Here you find 9 copper-doped crystals with their density of states near the Fermi level and maximum atomic spin moment, all calculated with PBE using VASP.

| crystal | crystal structure | defect | DOS within 0.4 eV of the Fermi level (states/eV per atom) | max. spin moment of an atom (μB) |
|---|---|---|---|---|
| MnFeNi5Pt | Pmm2 | Cu-doped, cell of 32 atoms | 0.8 | 3.47 |
| Fe7Ni | Im-3m | Cu-doped, cell of 32 atoms | 0.9 | 2.55 |
| CoPdO2 | R-3m | Cu-doped, cell of 28 atoms | 0.4 | 0.63 |
| SrCo2As2 | I4/mmm | Cu-doped, cell of 25 atoms | 0.7 | 0.59 |
| MnCoSb | half-Heusler | Cu-doped, cell of 24 atoms | 0.6 | 3.40 |
| Fe | bcc | Cu-doped, cell of 32 atoms | 1.0 | 2.25 |
| GeFe2O4 | spinel | Cu-doped, cell of 28 atoms | 0.6 | 3.76 |
| KMn2As2 | I4/mmm | Cu-doped, cell of 25 atoms | 0.6 | 3.24 |
| Ni7Pt | Fm-3m | Cu-doped, cell of 32 atoms | 1.5 | 0.77 |

Sorting the table by maximum atomic spin moment does not bring the density of states near the Fermi level values into any recognizable order.